Effective electron mass and band gap computed for crystals of space group Cm

SIESTA was used to calculate effective electron mass and band gap at the LDA level for 9 crystals of space group Cm, and the table reports the values obtained. Prior to these calculations, all structures were relaxed with r2SCAN. Mean atomic masses are obtained from the formulas, not from the calculations.

```
crystal     electron mass (mₑ)  band gap (eV)  mean atomic mass (u)
TaNbAl2O8                2.674           3.04                  38.0
Mg2GePbO4                1.444           1.55                  49.1
AlGa2InO6                0.250           2.01                  37.7
GaAlN2                   0.249           3.10                  31.2
AlGaIn2O6                0.228           1.77                  42.2
Y2In3BN6                 0.228           0.63                  51.4
Cd6SeS5                  0.096           0.85                  76.1
Y2AlIn3N6                0.089           0.50                  52.8
Cd6Te3SeS2               0.052           0.33                 100.0
```

On the whole, mean atomic mass decreases as band gap increases. Entries with a larger band gap mostly show a lower mean atomic mass. The tendency does not hold for TaNbAl2O8 compared with AlGa2InO6. Although the band gap of TaNbAl2O8 is larger (3.04 eV against 2.01 eV), its mean atomic mass, 38.0 u, is higher than the 37.7 u of AlGa2InO6.